# Computed distance to the site's neighbours and change in volume per atom for point defects in crystals that contain phosphorus

The distance to the site's neighbours and change in volume per atom given here for 19 point defects in crystals that contain phosphorus are results of PET-OMat-S calculations run in UPET 0.3.1.

```
crystal     crystal structure                                               defect  mean distance to neighbours (Å)  change in volume (%)
Rb3KZnP2                  R3m                                             12.5% Se                             2.34                 1.734
CsMn2P2                I4/mmm                                               10% Cu                             2.35                 0.672
In2SbP                   R-3m                                             14.3% Sn                             3.16                 0.160
In2AsP                     Cm  11.1% Se, −1.5% biaxial strain in the (10-10) plane                             2.75                 0.842
TaNbP2                     Cm                           Ge-doped, cell of 36 atoms                             2.61                 0.657
CaCuP                P6_3/mmc                           Zn-doped, cell of 24 atoms                             2.36                 1.122
Nb4AsP3                    Cc                            S-doped, cell of 32 atoms                             2.57                -0.237
Ga3InP4                  Amm2                           Cd-doped, cell of 32 atoms                             2.51                -0.100
In5Sb2P3                  R3m                                               25% Si                             2.65                -2.911
Ti2PBr                  P-6m2       25% Se, +2% biaxial strain in the (0001) plane                             2.70                -2.790
LaFe4P12                 Im-3                                               25% Mn                             2.30                 1.503
Ga2AsP                  P-4m2                                                25% N                             2.12                -6.031
GaInAsP                  P3m1                                             12.5% Sn                             2.65                 1.491
AlGa4P5                   R3m                                               25% Sn                             2.64                 6.731
Al5As2P3                  R3m                           Ti-doped, cell of 30 atoms                             2.46                 0.475
Al3GaAs2P2                 Cm                           Ge-doped, cell of 32 atoms                             2.42                 0.102
Sc2PCl3                P4/mmm                           Se-doped, cell of 24 atoms                             2.75                 1.124
CoP3                     Im-3                                             4.17% Te                             2.45                 2.523
Al3As2P                  Imm2                           Ge-doped, cell of 30 atoms                             2.45                 1.413
```

No clear trend links the distance to the site's neighbours to the change in volume per atom here.